## Computed longitudinal speed of sound, Poisson's ratio and bulk modulus of crystals of two elements

The table lists 13 crystals of two elements. For each, it gives the longitudinal speed of sound, Poisson's ratio and bulk modulus. The values were calculated with MACE-MPA-0 in MACE 0.3.16.

```
crystal,structure,longitudinal speed of sound (km/s),Poisson's ratio,bulk modulus (GPa)
V13Cu3,P4/mmm,5.82,0.353,160.5
CoCu3,Cmcm,4.88,0.325,137.2
CuAg,P2_1/m,3.85,0.362,99.2
FePd3,I4/mmm,4.95,0.329,170.4
MoSi2,P6_222,8.88,0.228,261.1
HfO2,Pbca,5.57,0.320,176.3
CdSe,rock salt,3.70,0.300,56.9
CuCl,zinc blende,3.46,0.382,36.5
Ni3Pd,Cu3Au type,5.68,0.301,193.5
TiNb2,CdI2 type,4.89,0.417,139.6
TiMo3,R-3m,6.42,0.346,248.7
Mo2N,P-31m,6.60,0.370,290.5
CuAu,P4/mmm,3.51,0.383,131.6
```

Bulk modulus and longitudinal speed of sound tended to rise together. A higher bulk modulus usually came with a higher longitudinal speed of sound. Compare HfO2 with V13Cu3. The bulk modulus of HfO2 was 176.3 GPa, that of V13Cu3 was 160.5 GPa. The longitudinal speed of sound came to 5.57 km/s and 5.82 km/s. So the longitudinal speed of sound of HfO2 was lower, against the tendency. Of all the crystals, MoSi2 reached the highest longitudinal speed of sound: 8.88 km/s. CuCl had the lowest longitudinal speed of sound: 3.46 km/s. The 3 crystals that contain molybdenum had a mean longitudinal speed of sound of 7.30 km/s. The others averaged 4.63 km/s.